# Computed density and volume per atom of crystals of space group Fm-3m that contain indium

Here we have 14 crystals of space group Fm-3m that contain indium, and the table gives their density and volume per atom as we calculate them with PBEsol in Quantum ESPRESSO 7.5.

| crystal | density (g/cm³) | volume per atom (Å³) |
|---|---|---|
| Ti6AlInC2 | 5.19 | 14.5 |
| Na3InF6 | 3.27 | 15.1 |
| InAg3 | 10.33 | 17.6 |
| InAu3 | 16.36 | 17.9 |
| Na2ScInF6 | 2.96 | 17.9 |
| Cs2InAgF6 | 5.48 | 18.3 |
| NbIn3 | 8.40 | 21.6 |
| GaIn3 | 7.20 | 23.9 |
| K2InCuCl6 | 3.17 | 24.6 |
| Rb2InCuCl6 | 3.74 | 24.9 |
| La6AlInN2 | 6.50 | 25.6 |
| InSn3 | 7.48 | 26.1 |
| Cs2AlInCl6 | 3.46 | 29.7 |
| Cs2InAgBr6 | 4.95 | 32.5 |

Of all these crystals, Ti6AlInC2 shows the smallest volume per atom at 14.5 Å³, while Cs2InAgBr6 reaches 32.5 Å³, the largest volume per atom here. If we plot density against volume per atom for these crystals, we get no clear pattern. Take the mean atomic mass in u, divide by the volume per atom in Å³, and multiply by 1.6605. That gives the density in g/cm³. The 3 crystals that contain fluorine have a mean volume per atom of 17.1 Å³, and the others have one of 23.5 Å³. Compare InAg3 and Na2ScInF6. Their volume per atom is nearly equal (17.6 Å³ and 17.9 Å³), while their density is clearly apart (10.33 g/cm³ and 2.96 g/cm³).